The lattice parameter a, formation energy and density below are computed values. We got them with PBE in VASP, for 15 crystals with the half-Heusler structure that contain oxygen.

| crystal | a (Å) | formation energy (eV/atom) | density (g/cm³) |
|---|---|---|---|
| KAgO | 6.14 | -0.3593 | 4.68 |
| CeSO | 6.10 | -2.1745 | 5.50 |
| CuAgO | 5.51 | 0.2127 | 7.46 |
| KCuO | 5.89 | -0.1457 | 3.86 |
| TiSO | 5.51 | -1.3714 | 3.81 |
| ZrSO | 5.78 | -1.8380 | 4.79 |
| HfSO | 5.74 | -1.8425 | 7.97 |
| AgAuO | 5.82 | 0.4531 | 10.84 |
| MoSO | 5.53 | -0.6128 | 5.66 |
| KLiO | 5.86 | -1.0502 | 2.05 |
| AgHgO | 5.92 | 0.0712 | 10.39 |
| InAgO | 5.92 | -0.2495 | 7.64 |
| LaOF | 5.76 | -3.8275 | 6.03 |
| NaAgO | 5.70 | -0.5290 | 5.27 |
| KNaO | 6.11 | -1.0444 | 2.27 |

Take TiSO 5.51 Å, ZrSO 5.78 Å, HfSO 5.74 Å. One element swaps for the next one down the group. The lattice parameter a has no steady trend. The lattice parameter a doesn't tell you much about the density here. They aren't related in any clear way. Split the table. The 4 crystals that contain potassium have a mean lattice parameter a of 6.00 Å. The others have 5.75 Å.